Crystals that contain copper: formation energy, volume per atom and density

For this table we took 13 crystals that contain copper and ran PET-OMAD-S calculations in UPET 0.3.1 to get their formation energy, volume per atom and density. The mean atomic mass column came from the formulas, not from the calculations.

```
crystal       structure  formation energy (eV/atom)  mean atomic mass (u)  volume per atom (Å³)  density (g/cm³)
Cs2AlCuCl6        P-3m1                      -1.583                  56.9                  26.1             3.61
LiLu4CuAg2S8         Cm                      -1.355                  77.7                  20.4             6.31
Zn2InCuS4         I-42m                      -0.666                  54.7                  20.0             4.55
In5CuSe8          F-43m                      -0.458                  90.7                  25.0             6.01
CuBiS2             Pnma                      -0.331                  84.2                  21.2             6.60
Ta2Al5Cu         P4/mmm                      -0.219                  70.0                  15.3             7.58
CuAu5Sn6          P-3m1                      -0.187                 146.7                  21.7            11.20
ZnCu2SiTe4        I-42m                      -0.125                  91.4                  26.2             5.80
Mg3Cu3Ag2          C222                      -0.055                  59.9                  15.3             6.52
Al4Cu              Ccce                       0.003                  34.3                  16.6             3.43
Cu3AuGe4           P2/m                       0.035                  84.8                  16.0             8.77
CuRh               Pmmn                       0.064                  83.2                  12.6            10.97
Cu2NCl               C2                       0.276                  44.1                  14.1             5.21
```

When we lined up volume per atom against formation energy, the crystals with a larger volume per atom mostly had a lower formation energy, though not in every case. ZnCu2SiTe4 and LiLu4CuAg2S8 were among the cases that broke the trend. With 26.2 Å³, ZnCu2SiTe4 had a volume per atom that was larger than the 20.4 Å³ of LiLu4CuAg2S8, and still its formation energy of -0.125 eV/atom was higher than the -1.355 eV/atom of LiLu4CuAg2S8. The highest formation energy in the table belonged to Cu2NCl (0.276 eV/atom), and the lowest formation energy belonged to Cs2AlCuCl6 (-1.583 eV/atom). When we split the table, the 3 crystals that contain sulfur averaged a formation energy of -0.784 eV/atom and the rest one of -0.225 eV/atom.